## Crystals of space group I4/m that contain tungsten: density, band gap and mean nearest-neighbour distance

LDA calculations performed in VASP 6.6.1 provide the density, band gap and mean nearest-neighbour distance of the 9 crystals of space group I4/m that contain tungsten collected here. Unlike the other columns, the mean atomic mass is determined by the formula alone and was not calculated.

| crystal | density (g/cm³) | band gap (eV) | mean atomic mass (u) | mean nearest-neighbour distance (Å) |
|---|---|---|---|---|
| Sr2MgWO6 | 6.67 | 3.0 | 47.9 | 2.054 |
| Sr2CoWO6 | 7.27 | 0.0 | 51.4 | 2.055 |
| Sr2CdWO6 | 7.15 | 3.0 | 56.7 | 2.067 |
| Ni4W | 12.67 | 0.0 | 83.7 | 2.479 |
| Sr2NiWO6 | 7.31 | 0.3 | 51.4 | 2.050 |
| Ba2CaWO6 | 6.95 | 2.9 | 59.5 | 2.115 |
| WMo4 | 12.40 | 0.0 | 113.5 | 2.701 |
| Pt4W | 21.63 | 0.0 | 192.8 | 2.717 |
| Sr2CuWO6 | 7.22 | 0.0 | 51.9 | 2.049 |

- The mean nearest-neighbour distance ranges from 2.049 Å for Sr2CuWO6 to 2.717 Å for Pt4W.
- Mean nearest-neighbour distance and mean atomic mass are positively correlated in this set: crystals whose mean nearest-neighbour distance is larger mostly have a higher mean atomic mass.
- One exception concerns Sr2MgWO6 and Sr2CuWO6. The mean nearest-neighbour distance is larger for Sr2MgWO6 (2.054 Å) than for Sr2CuWO6 (2.049 Å), whereas the mean atomic mass is lower for Sr2MgWO6 (47.9 u) than for Sr2CuWO6 (51.9 u).
- WMo4 and Pt4W have nearly the same mean nearest-neighbour distance (2.701 Å and 2.717 Å) but clearly different mean atomic masses (113.5 u and 192.8 u).

Band gaps calculated with LDA are usually smaller than measured ones. It is usual for LDA to underestimate volumes slightly, which makes the densities slightly too high.